Results for crystals that contain oxygen, band gap and effective electron mass

Below are 12 crystals that contain oxygen with their band gap and effective electron mass. The values were calculated with LDA, using SIESTA. Structure relaxation was done earlier, with PBEsol. Unlike the other columns, the mean atomic mass follows directly from the formula.

```
crystal	structure	band gap (eV)	mean atomic mass (u)	electron mass (mₑ)
NaTlO2	R-3m	0.612	65	0.215
K2NbSbO6	Pmm2	0.332	39	0.230
HfSnPb2O6	P4/m	2.269	81	0.285
Ba3In2O6	I4/mmm	0.899	67	0.290
Mg6SO5	P2/m	1.762	21	0.308
ZnCdSiO4	I2_12_12_1	2.166	39	0.317
Ga2SiGeO7	Cm	2.618	32	0.325
Mg2SiGeO6	Cm	3.224	25	0.373
BaSrHf2O6	Cmmm	3.458	68	0.452
Mg2ScTaO6	Pmm2	2.451	37	0.483
TaAlO4	Pbcn	3.148	45	0.843
ScTaO4	P2_1	3.021	48	1.893
```

Of the crystals in the table, BaSrHf2O6 has the largest band gap, 3.458 eV, and K2NbSbO6 the smallest band gap, 0.332 eV. As a tendency, a larger band gap goes with a larger effective electron mass. Compare BaSrHf2O6 with ScTaO4: band gap 3.458 eV against 3.021 eV, effective electron mass 0.452 mₑ against 1.893 mₑ. The band gap of BaSrHf2O6 is larger, and still its effective electron mass is smaller. A further exception is HfSnPb2O6 compared with Mg6SO5. HfSnPb2O6 has the larger band gap (2.269 eV versus 1.762 eV), while its effective electron mass of 0.285 mₑ is smaller than that of Mg6SO5, which is 0.308 mₑ. Averaged over the 3 crystals that contain tantalum, the band gap is 2.873 eV, against 1.927 eV for the rest.